### Worked example with crystals of four elements: effective hole mass and density

In this example, VASP 6.6.1 and PBE were used to calculate the effective hole mass and density for 10 crystals of four elements, and the results are collected in the table below. A general point about PBE: its volumes tend to be slightly too large, and its densities slightly too low. Calculations of this kind do not tell us whether all of these crystals can be made, and some of them exist only on paper.

```
crystal,structure,hole mass (mₑ),density (g/cm³)
Li3ScCl4F2,I4/mmm,2.7,1.6
Na2Al3AgO6,C2/m,1.1,4.5
K2TaNbO6,P-31c,1.8,4.7
Rb2PdBiAs,Amm2,0.7,5.2
Lu2BeP2S,P-6m2,0.4,5.3
La2ScAlO6,R3,1.9,5.4
ZnHgC2O6,R-3,1.8,5.7
Y2ScTaO7,Cmmm,1.6,5.9
Ba2TaAlO6,Fm-3m,1.1,7.4
Ba3Ta2CdO9,P-3m1,1.4,7.6
```

Comparing effective hole mass and density in this table, no clear relation between the two appears. If we average separately, the 3 crystals that contain scandium reach a mean effective hole mass of 2.1 mₑ, and the rest reach 1.2 mₑ. Looking down the column, Li3ScCl4F2 has the largest effective hole mass in the table (2.7 mₑ), while Lu2BeP2S has the smallest (0.4 mₑ).